The table lists the maximum gap near the Fermi level and distance to the site's neighbours of 13 tin-doped crystals that contain oxygen, calculated with r2SCAN+rVV10 in the unnamed code.

```
crystal,crystal structure,defect,max. gap near the Fermi level (eV),mean distance to neighbours (Å)
CuSiO3,Pmma,"Sn-doped, cell of 30 atoms",1.168,1.941
SrTiO3,cubic perovskite,"Sn-doped, cell of 40 atoms",2.348,2.010
NbGa2SbO8,Cm,"Sn-doped, cell of 48 atoms",2.593,2.051
ScNbO4,P2/c,"Sn-doped, cell of 48 atoms",3.848,2.056
BaBiO3,R-3,"Sn-doped, cell of 30 atoms",0.631,2.075
InAgO2,R-3m,"Sn-doped, cell of 28 atoms",0.516,2.091
InCuO2,R-3m,"Sn-doped, cell of 28 atoms",0.425,2.103
In2O3,R-3c,"Sn-doped, cell of 40 atoms",1.614,2.105
AlBO3,R-3c,"Sn-doped, cell of 40 atoms",3.597,2.180
CaZnO2,P-4m2,"Sn-doped, cell of 32 atoms",0.543,2.192
LiNbO3,R3c,"Sn-doped, cell of 40 atoms",2.048,2.388
Ti3PbO7,P2_1/m,"Sn-doped, cell of 44 atoms",1.682,2.393
PbTiO3,P4mm,"Sn-doped, cell of 40 atoms",1.605,2.594
```

No clear connection between the maximum gap near the Fermi level and the distance to the site's neighbours appears in these data. Sn-doped In2O3 and Sn-doped PbTiO3 have nearly the same maximum gap near the Fermi level, 1.614 eV and 1.605 eV, but clearly different distances to the site's neighbours, 2.105 Å and 2.594 Å.